The band gaps of 10 crystals that contain sulfur are shown below. They were computed with GPAW 26.7.0 at the PBE0@PBE level. The crystal structures had been relaxed with PBE before these calculations. The mean atomic mass is not a calculated result. It follows from the chemical formula.

| crystal | band gap (eV) | mean atomic mass (u) |
|---|---|---|
| ZrSnSe2S2 (C2) | 2.752 | 72.00 |
| MgZn5S6 (Cm) | 4.056 | 45.30 |
| Cd2HgSe2S (Imm2) | 1.506 | 102.57 |
| MoSO (half-Heusler) | 2.668 | 48.00 |
| Zn3CdTe2S2 (Cmm2) | 2.136 | 78.48 |
| CdHgS2 (R3m) | 1.595 | 94.28 |
| Ba2SO5 (C2/m) | 5.744 | 48.34 |
| Ba2Hf2SO5 (Pmmm) | 4.331 | 74.37 |
| Al2Tl2SO3 (R-3m) | 3.182 | 67.85 |
| Ge5Te3SeS (Cm) | 1.472 | 85.70 |

Ba2SO5 has the largest band gap in the table (5.744 eV). The smallest belongs to Ge5Te3SeS (1.472 eV). Crystals with a larger band gap mostly have a lower mean atomic mass. The tendency does not hold for Ba2Hf2SO5 and MoSO. The band gap of Ba2Hf2SO5 is larger: 4.331 eV against 2.668 eV. But its mean atomic mass is higher: 74.37 u against 48.00 u. Averaged over the 4 crystals that contain oxygen, the band gap is 3.981 eV. Averaged over the others, it is 2.253 eV.